Below are the minimum direct gap and minimum optical phonon frequency of 17 crystals that contain nitrogen. Every value was computed with LDA using CP2K 2026.2.

```
crystal            minimum direct gap (eV)  min. optical phonon at Γ (cm⁻¹)
ScNO4 (I4_1/amd)                      3.44                             33.7
Al3BP2N2 (P-4m2)                      0.39                            165.7
YGaN2 (I4_1/amd)                      1.56                           -247.0
AlBN2 (R3m)                           3.97                            312.0
Al2GaInN4 (P-4m2)                     1.91                            119.7
ScAlN2 (P4/mmm)                       0.49                            201.7
InBN2 (P-4m2)                         0.93                            253.4
Zr3N4 (I-43d)                         1.55                             46.4
GaInN2 (R-3m)                         0.46                            129.2
ScAl2GaN4 (P3m1)                      3.02                             96.0
Ga4Sb2PN (I-4)                        0.34                             74.9
YInN2 (R-3m)                          2.09                            110.0
ScB2N3 (P6_3/mcm)                     1.28                           -165.1
Sn3N4 (I-43d)                         0.63                             89.2
YGaN2 (P-4m2)                         1.85                            162.1
BN (Fmm2)                             4.41                            755.0
B4AsN3 (P-43m)                        0.78                            379.4
```

There is no clear trend linking the minimum direct gap to the minimum optical phonon frequency in this set.

As is usual, the table gives imaginary phonon frequencies as negative values. Any structure with such a value is not stable in this form.